### Computed density and maximum atomic spin moment of crystals that contain nitrogen

The following table summarizes calculated density and maximum atomic spin moment for 7 crystals that contain nitrogen. The calculations employed PBEsol as implemented in VASP 6.6.1.

```
crystal    structure  density (g/cm³)  max. spin moment of an atom (μB)
GdN          WC type             9.56                              6.79
NbCrSi4N6      P-3m1             5.27                              2.92
Ti4Cr2CN       P-3m1             5.42                              2.03
Mn3Sn2IN         R3m             8.02                              1.76
Fe3N4          Fd-3m             6.12                              1.47
Fe2N           P-31m             7.75                              1.38
Zr2VMo2N5        R3m             7.89                              0.63
```

Among the crystals considered, GdN has the largest maximum atomic spin moment (6.79 μB), while Zr2VMo2N5 has the smallest (0.63 μB). No consistent trend connects the density with the maximum atomic spin moment in the present data.